# A table of band gap and electron affinity for sheets that contain tin

For this part of the report we calculated the band gap and electron affinity of 8 sheets that contain tin using r2SCAN+rVV10 in VASP, and the results are collected in the table. The geometries were relaxed first, using rev-vdW-DF2, and then kept fixed for these calculations.

| crystal | form | band gap (eV) | electron affinity (eV) |
|---|---|---|---|
| SnSO4 | 2 layers | 4.23 | 4.2 |
| SnPbO2 | single layer | 2.91 | 2.0 |
| GeSnPCl | single layer | 1.28 | 4.5 |
| SnSe | 3 layers | 1.00 | 3.6 |
| Sn2SeS | 2 layers | 0.93 | 3.6 |
| Sn2TeSe | 2 layers | 0.83 | 3.5 |
| SnO | 3 layers | 0.78 | 3.7 |
| Sn2AsBr | 2 layers | 0.55 | 4.7 |

In this table we could not see any clear relation between the electron affinity and the band gap. Of all the crystals in the table, Sn2AsBr has the largest electron affinity (4.7 eV) and SnPbO2 the smallest (2.0 eV).